Calculated values of the elastic constant C13 and elastic constant C12 for 12 crystals that contain carbon are collected in the table. The calculations used PET-OMat-S in UPET 0.3.1. Keep in mind that some of these crystals exist only on paper. Whether each of them can be made is not something these calculations tell us.

| crystal | structure | C13 (GPa) | C12 (GPa) |
|---|---|---|---|
| LaYB8C4 | I4/mmm | 85.76 | 236.1 |
| GeC | R-3m | -21.45 | 69.7 |
| Nb2SiC | R-3m | 164.41 | 121.8 |
| Si5SnPbC5 | P3 | 55.16 | 79.4 |
| Zr2Si4Ge5C | P3m1 | 63.73 | 54.8 |
| Mn4Sn2CN | P-3m1 | 74.14 | 104.8 |
| LiAlC2O6 | R-3 | 16.50 | 40.7 |
| Si3Sn2C5 | P3m1 | 57.82 | 76.9 |
| Ta3Al2W3C4 | P-3m1 | 172.59 | 124.7 |
| Ta2WC3 | P-3m1 | 259.23 | 210.9 |
| HfSiC2 | P-4m2 | 126.85 | 58.6 |
| Lu6AlGaC2 | P4/mmm | 28.56 | 28.9 |

Looking at the elastic constant C13 column, the highest value belongs to Ta2WC3 (259.23 GPa) and the lowest to GeC (-21.45 GPa). In most cases, a crystal with a higher elastic constant C12 also has a higher elastic constant C13. Against this tendency, Si5SnPbC5 has a higher elastic constant C12 than HfSiC2 (79.4 GPa against 58.6 GPa) and still a lower elastic constant C13 (55.16 GPa against 126.85 GPa).